### Defect formation energy and density of states near the Fermi level in a set of point defects in crystals that contain gold

The table lists the defect formation energy and density of states near the Fermi level of 11 point defects in crystals that contain gold. All values were calculated with PBE in Quantum ESPRESSO 7.5.

| crystal | crystal structure | defect | defect formation energy (eV) | DOS within 0.4 eV of the Fermi level (states/eV per atom) |
|---|---|---|---|---|
| ScAu3 | P6_3/mmc | Sc vacancy, cell of 23 atoms | 2.9 | 0.51 |
| MnAlAu2 | Heusler | Au vacancy, cell of 31 atoms | 0.9 | 0.41 |
| Cu2Au | CdI2 type | Cu-on-Au antisite, cell of 27 atoms | 0.0 | 0.33 |
| NaAu2 | cubic Laves | Na vacancy, cell of 23 atoms | 1.4 | 0.26 |
| Sc3Ga8Au3 | Immm | Au vacancy (10-fold site), cell of 27 atoms | 0.3 | 0.41 |
| LaAu2Si2 | I4/mmm | Si-on-Au antisite, cell of 25 atoms | 1.5 | 0.30 |
| Au3Pd | Cu3Au type | Au-on-Pd antisite, cell of 32 atoms | -0.2 | 0.35 |
| MgBe4Au3 | R3 | Mg-on-Au antisite, cell of 32 atoms | 0.9 | 0.23 |
| Zr4CoAu | I422 | Co-on-Au antisite, cell of 24 atoms | 0.2 | 1.34 |
| Au4PbBi | F-43m | Pb vacancy, cell of 23 atoms | 0.9 | 0.38 |
| BaTaAl4Au4 | P4mm | Au vacancy (site 1 of 3), cell of 29 atoms | -0.7 | 0.45 |

Among these crystals, the density of states near the Fermi level is highest for the Co-on-Au antisite in Zr4CoAu (1.34 states/eV per atom). It is lowest for the Mg-on-Au antisite in MgBe4Au3 (0.23 states/eV per atom). No clear link between the density of states near the Fermi level and the defect formation energy appears in this table. These defects are uncharged. Their energies refer to atoms exchanged with the pure elements.